## Band gap, volume per atom and density of crystals of space group P1 that contain phosphorus

Using VASP with HSE06, we obtained the band gap, volume per atom and density of 11 crystals of space group P1 that contain phosphorus, listed in the table below.

```
crystal        band gap (eV)  volume per atom (Å³)  density (g/cm³)
Mg2AsP7                1.086                  20.0              2.8
Al7GaP4N4              0.962                  14.8              3.1
Zn4PC4N7               3.746                  14.6              3.1
Be2SiGeAsP3            1.456                  17.5              3.4
Al5Ga3P4N4             1.097                  15.0              3.6
Be2SiGeAs2P2           1.382                  18.0              3.8
Be2SiGeAs3P            1.323                  18.6              4.2
Al3Ga5P4N4             1.234                  15.1              4.2
Cd4Si3GeAs4P4          1.771                  22.9              4.7
Cd2SiGeAs2P2           1.580                  23.2              4.8
Cd4SiGe3As4P4          1.298                  23.5              4.9
```

The volume per atom and the density tend to move together. Where the volume per atom is larger, the density is mostly higher too. Mg2AsP7 and Al5Ga3P4N4 go against this tendency. Mg2AsP7 has the larger volume per atom (20.0 Å³ against 15.0 Å³), yet its density, 2.8 g/cm³, is lower than that of Al5Ga3P4N4, 3.6 g/cm³. Density follows directly from two quantities: mean atomic mass and volume per atom. Their ratio, in u per Å³, times 1.6605 is the density in g/cm³.